Calculated density of states near the Fermi level and degree of spin polarisation near the Fermi level of crystals that contain tellurium

The following table summarises calculated density of states near the Fermi level and degree of spin polarisation near the Fermi level for 7 crystals that contain tellurium, obtained with r2SCAN in GPAW 26.7.0. Before these calculations, the structures were relaxed with a different method, PBE+D3(BJ). The mean atomic mass given in the table is not a calculated result but follows directly from the chemical formula.

| crystal | structure | DOS within 0.2 eV of the Fermi level (states/eV per atom) | degree of spin polarisation (%) | mean atomic mass (u) |
|---|---|---|---|---|
| VSbTe4 | P-6m2 | 0.38 | 22.24 | 114 |
| VInTe4 | P2/m | 0.65 | 14.83 | 113 |
| Re2TeSeS2 | P3m1 | 0.57 | 15.85 | 107 |
| Re2TeS3 | P3m1 | 0.57 | 28.35 | 99 |
| ReWTeS3 | P3m1 | 0.29 | 49.79 | 99 |
| FeTe | P4/nmm | 0.54 | 31.57 | 92 |
| NbVTeS3 | P3m1 | 0.39 | 53.48 | 61 |

Of the crystals listed, NbVTeS3 has the highest degree of spin polarisation near the Fermi level (53.48 %), while the lowest degree of spin polarisation near the Fermi level belongs to VInTe4 (14.83 %). In these crystals, a higher mean atomic mass generally goes along with a lower degree of spin polarisation near the Fermi level. Comparing VSbTe4 with VInTe4 shows a departure from the tendency: VSbTe4 has the higher mean atomic mass (114 u versus 113 u) but the higher degree of spin polarisation near the Fermi level (22.24 % versus 14.83 %).